### Crystals that contain palladium: calculated formation energy, shear modulus, density and bulk modulus

Calculated values of the formation energy, shear modulus, density and bulk modulus are presented for 9 crystals that contain palladium. The calculations were carried out with UPET at the PET-MAD-S 1.6 level.

| crystal | structure | formation energy (eV/atom) | shear modulus (GPa) | density (g/cm³) | bulk modulus (GPa) |
|---|---|---|---|---|---|
| VPdPt | Pmmn | -0.4452 | 88.22 | 13.7 | 203 |
| ZnCuPd2Ir4B4 | P1 | -0.3385 | 74.39 | 13.1 | 218 |
| La2Al3Ga3PdPt3 | P3m1 | -0.9661 | 52.58 | 9.4 | 105 |
| Pd8PI | P-4 | -0.1731 | 32.35 | 10.2 | 120 |
| La2CdPd4Pb | P-3m1 | -0.7504 | 25.45 | 9.6 | 81 |
| Sr2Au3PdGe4 | C222 | -0.5623 | 25.39 | 9.2 | 71 |
| Cu2AuPdSn4 | P2/m | -0.1245 | 25.14 | 9.3 | 83 |
| AlPd3Pb2 | R-3m | -0.3482 | 22.29 | 11.1 | 105 |
| Cs2PdPt2S4 | C2/m | -0.9252 | 10.87 | 6.0 | 27 |

A higher shear modulus is, for the most part, accompanied by a higher bulk modulus. La2CdPd4Pb and AlPd3Pb2 run counter to this tendency. The shear modulus of La2CdPd4Pb (25.45 GPa) exceeds that of AlPd3Pb2 (22.29 GPa), whereas the bulk modulus of La2CdPd4Pb (81 GPa) is lower than that of AlPd3Pb2 (105 GPa).